Here we compare volume per atom and density for 8 crystals that contain phosphorus. The values come from calculations with PET-MAD-S 1.6, run in UPET. The formula fixes the mean atomic mass. It is not an output of the calculations.

| crystal | structure | mean atomic mass (u) | volume per atom (Å³) | density (g/cm³) |
|---|---|---|---|---|
| K4HgP2 | R-3m | 60 | 35.45 | 2.8 |
| Cd2SnPbP4 | I-4 | 84 | 26.24 | 5.3 |
| Ga4SbAs2P | Amm2 | 73 | 23.64 | 5.1 |
| Al3InAsP3 | Pmm2 | 45 | 22.34 | 3.4 |
| AlPO4 | P2_1 | 20 | 15.42 | 2.2 |
| Li6AsP | P-6m2 | 18 | 15.30 | 2.0 |
| GaPO4 | C222_1 | 27 | 13.78 | 3.3 |
| TiCrP | P-62m | 44 | 12.72 | 5.7 |

- Crystals with a larger volume per atom mostly have a higher mean atomic mass as well. The trend is not strict.
- Not every crystal fits. AlPO4 has a larger volume per atom than TiCrP (15.42 Å³ against 12.72 Å³), but a lower mean atomic mass (20 u against 44 u).
- At the top of the range is K4HgP2, with the largest volume per atom: 35.45 Å³. At the bottom is TiCrP, with 12.72 Å³.

A caution: some of these crystals exist only on paper. Calculations of this kind do not show which ones can be made.